## Outward shift of the neighbours, maximum shift of a host atom and defect formation energy of point defects in crystals that contain cadmium

What follows is a table of outward shift of the neighbours, maximum shift of a host atom and defect formation energy for 9 point defects in crystals that contain cadmium, computed with PET-OMat-S in UPET.

```
crystal	crystal structure	defect	mean outward shift of neighbours (Å)	max. shift of a host atom (Å)	defect formation energy (eV)
Cr6CdGe	Pm-3	Ge-on-Cd antisite, cell of 32 atoms	-0.08	0.1	-2.62
MgCdS2	P3m1	Cd vacancy, cell of 35 atoms	-0.07	0.1	4.02
ZnCdSeS	P3m1	Cd-on-Zn antisite (next to 1 S and 3 Se), cell of 32 atoms	0.14	0.1	0.32
CdPbTeSe	R3m	Pb vacancy, +3% biaxial strain in the (0001) plane, cell of 27 atoms	0.17	0.2	1.56
CdSiSnO5	C2/c	Cd vacancy, cell of 47 atoms	0.11	0.3	4.92
CdSnTe2	Cmmm	Sn-on-Te antisite (site 4 of 4), cell of 24 atoms	-0.11	0.5	1.23
ZnCd6S7	R3	S vacancy (site 3 of 3), cell of 27 atoms	-0.20	0.6	2.69
ZnCd2SeS2	I-4m2	Cd vacancy, cell of 29 atoms	-0.40	0.8	2.98
Cd2HgS3	P3m1	S vacancy (site 4 of 6), cell of 35 atoms	-0.23	1.3	1.94
```

Of all entries, the Pb vacancy in CdPbTeSe shows the largest outward shift of the neighbours, 0.17 Å, and the Cd vacancy in ZnCd2SeS2 the smallest, −0.40 Å. In general, a larger maximum shift of a host atom goes with a smaller outward shift of the neighbours in this table. Against the tendency, the Pb vacancy in CdPbTeSe and the Ge-on-Cd antisite in Cr6CdGe stand the other way round in outward shift of the neighbours: the Pb vacancy in CdPbTeSe has the larger maximum shift of a host atom (0.2 Å vs. 0.1 Å), but an outward shift of the neighbours of 0.17 Å, which is larger than −0.08 Å. The 5 crystals that contain sulfur have a mean outward shift of the neighbours of −0.15 Å, the others one of 0.02 Å.

All defects here are neutral, with energies given for atoms exchanged with the pure elements.